Below are the density of states near the Fermi level, volume per atom and Fermi velocity of 6 crystals that contain gold. The values come from PW91 calculations done in SIESTA, not from measurement.

```
crystal           DOS within 0.2 eV of the Fermi level (states/eV per atom)  volume per atom (Å³)  mean Fermi velocity (×10⁵ m/s)
AlNiCuAu (F-43m)                                                        0.4                  13.9                           7.817
Ni2AuSn (P-6m2)                                                         0.6                  16.9                           4.321
LaHfCoAu (Amm2)                                                         0.9                  21.2                           3.388
TlAuO2 (R-3m)                                                           0.3                  15.0                           3.188
TiAu (CsCl type)                                                        1.1                  17.5                           2.820
Co2AuSn (P-6m2)                                                         1.2                  17.1                           2.441
```

The highest density of states near the Fermi level belongs to Co2AuSn, at 1.2 states/eV per atom. The lowest belongs to TlAuO2, at 0.3 states/eV per atom. The density of states near the Fermi level and the volume per atom broadly follow each other in this table: where one is higher, the other is mostly larger. Compare Co2AuSn and LaHfCoAu: Co2AuSn has a higher density of states near the Fermi level, 1.2 states/eV per atom against 0.9 states/eV per atom, and still its volume per atom of 17.1 Å³ is smaller than the 21.2 Å³ of LaHfCoAu.